## The maximum gap near the Fermi level and outward shift of the neighbours of point defects in crystals that contain potassium from calculation

We calculated the maximum gap near the Fermi level and outward shift of the neighbours of 18 point defects in crystals that contain potassium with r2SCAN in VASP. The table collects the results.

```
crystal   crystal structure                                      defect  max. gap near the Fermi level (eV)  mean outward shift of neighbours (Å)
CsK3IBr3              Pm-3m                Cs vacancy, cell of 31 atoms                               4.745                                 −0.03
K5ICl4                 R-3m  Cl vacancy (site 2 of 2), cell of 29 atoms                               2.729                                  0.03
K4CdP2                 R-3m   K vacancy (9-fold site), cell of 27 atoms                               1.104                                 −0.08
KZn4As3              P4/mmm                 K vacancy, cell of 31 atoms                               0.373                                 −0.01
KPH2SO3                  Cm   O vacancy (next to 1 H), cell of 31 atoms                               5.304                                 −0.97
K3SiF7               P4/mbm   F vacancy (3-fold site), cell of 43 atoms                               3.647                                 −0.11
RbKAu2              Heusler                Au vacancy, cell of 31 atoms                               0.701                                  0.09
KNiF3      cubic perovskite                Ni vacancy, cell of 39 atoms                               1.735                                  0.19
KPt2S3                 R-3m                 K vacancy, cell of 23 atoms                               1.371                                 −0.01
K6Si2O7              P2_1/c   O vacancy (site 4 of 4), cell of 29 atoms                               2.574                                 −0.12
KCaCO3F               P-6m2                Ca vacancy, cell of 27 atoms                               5.624                                  0.10
K2NaAlF6              Fm-3m                 K vacancy, cell of 39 atoms                               8.274                                  0.09
K4ICl3                Pm-3m  K vacancy (next to 6 Cl), cell of 31 atoms                               5.496                                  0.20
KBr               CsCl type                 K vacancy, cell of 31 atoms                               4.830                                  0.11
KSnP                 P6_3mc                 K vacancy, cell of 23 atoms                               1.191                                  0.03
KMgBi                P4/nmm                 K vacancy, cell of 23 atoms                               1.031                                 −0.02
CsKHCl                 P4mm                Cs vacancy, cell of 31 atoms                               3.432                                  0.20
KNbO3                   R3m                 O vacancy, cell of 34 atoms                               2.102                                  0.24
```

For these crystals, maximum gap near the Fermi level and outward shift of the neighbours are not clearly related. Averaged over the 4 crystals that contain fluorine, the maximum gap near the Fermi level is 4.820 eV. The remaining crystals average 2.642 eV.